**Density of states near the Fermi level and work function across films with (001) faces**

This brief covers 16 films with (001) faces. The density of states near the Fermi level and work function in the table come from my WC calculations in SIESTA. The crystal structures were relaxed beforehand with PBE.

| crystal | crystal structure | film | DOS within 0.2 eV of the Fermi level (states/eV per atom) | work function (eV) |
|---|---|---|---|---|
| NiS2(001) | Pnma | 5.5 Å | 0.64 | 5.1 |
| PtSi(001) | Pnma | 6.0 Å | 0.53 | 4.7 |
| MnFe2CoNi2(001) | P2/m | 18.3 Å | 0.69 | 4.7 |
| W2MoSi6(001) | C2/m | 4.5 Å | 0.56 | 4.7 |
| PdSi(001) | P2_13 | 4.9 Å | 0.29 | 4.7 |
| ScAu2(001) | I4/mmm | 13.2 Å | 0.71 | 4.5 |
| Ni3Te2(001) | P2_1/m | 15.2 Å | 0.89 | 4.5 |
| VW2Si6(001) | Fmmm | 6.8 Å | 0.73 | 4.4 |
| In2Ni3Sb2(001) | C2/m | 10.3 Å | 0.65 | 4.4 |
| NiSi(001) | Pnma | 11.2 Å | 0.39 | 4.3 |
| PtSn4(001) | Ccce | 9.8 Å | 0.57 | 4.2 |
| HfTiC2(001) | – | 9 Å, Hf at the surface | 0.18 | 3.8 |
| HfNbO4(001) | I4_1/a | 10.4 Å | 0.56 | 3.8 |
| Ti2Ag(001) | I4/mmm | 18.1 Å | 1.29 | 3.5 |
| SrCuO2(001) | Cmcm | 6.0 Å | 0.73 | 3.2 |
| Ti3CN2(001) | Immm | 13.6 Å | 0.39 | 2.7 |

Sorting by work function does not bring the density of states near the Fermi level into any recognisable order. Of all entries, Ti2Ag(001) shows the highest density of states near the Fermi level, 1.29 states/eV per atom. At the other end is HfTiC2(001), with 0.18 states/eV per atom.